## Table of electron mean free path at 300 K and lattice parameter a for crystals of space group R-3m that contain nitrogen

Calculated values of electron mean free path at 300 K and lattice parameter a are given below for 10 crystals of space group R-3m that contain nitrogen. All calculations were performed with r2SCAN in the unnamed code.

```
crystal  electron mean free path at 300 K (nm)   a (Å)
LaZrN2                                     6.7  3.3841
LaHfN2                                     6.7  3.3399
YZrN2                                      8.9  3.3245
YHfN2                                     10.0  3.2974
LuZrN2                                     8.1  3.2784
ZrHfN2                                     4.2  3.2147
ScHfN2                                     9.8  3.1885
HfTiN2                                     3.4  3.1181
Ti3N2                                      5.4  2.9970
Ti2AlN                                     7.9  2.9740
```

At the top of the range in electron mean free path at 300 K stands YHfN2 with 10.0 nm. At the bottom stands HfTiN2 with 3.4 nm. In these data, the electron mean free path at 300 K gives no clear indication of the lattice parameter a. No monotonic trend in electron mean free path at 300 K is found down the group in the series ScHfN2 9.8 nm, YHfN2 10.0 nm, LaHfN2 6.7 nm, in which only one element is varied.